The table covers 9 point defects in crystals that contain silicon. Each row gives maximum shift of a host atom and outward shift of the neighbours as calculated with Tersoff, using LAMMPS 22 Jul 2025.

```
crystal  crystal structure                                              defect  max. shift of a host atom (Å)  mean outward shift of neighbours (Å)
SiGe3                 C2/m          Ge vacancy (site 2 of 3), cell of 31 atoms                           0.18                                  0.13
Si7Ge                I-42m          Si vacancy (site 3 of 3), cell of 31 atoms                           0.20                                  0.20
SiGe2                 P3m1   Ge-on-Si antisite (site 4 of 4), cell of 48 atoms                           0.04                                  0.03
SiC                 P6_3mc    Si-on-C antisite (site 2 of 3), cell of 48 atoms                           0.14                                  0.08
Si9Ge5                 R3m          Ge vacancy (site 5 of 5), cell of 41 atoms                           0.25                                  0.10
Si5Ge3                 R3m   Si-on-Ge antisite (site 1 of 3), cell of 32 atoms                           0.04                                 -0.03
Si5Ge2                 R3m  Ge-on-Si antisite (site 2 of 10), cell of 42 atoms                           0.04                                  0.03
Si3Ge5                  Cm  Si-on-Ge antisite (site 7 of 10), cell of 32 atoms                           0.04                                 -0.03
SiGe                  P3m1   Ge-on-Si antisite (site 4 of 4), cell of 32 atoms                           0.03                                  0.03
```

On the whole, the maximum shift of a host atom rises with the outward shift of the neighbours: where the outward shift of the neighbours is larger, the maximum shift of a host atom tends to be larger too. The Ge-on-Si antisite in SiGe and the Si-on-Ge antisite in Si5Ge3 go against this: the Ge-on-Si antisite in SiGe has the larger outward shift of the neighbours (0.03 Å against -0.03 Å), yet its maximum shift of a host atom is smaller, 0.03 Å against 0.04 Å.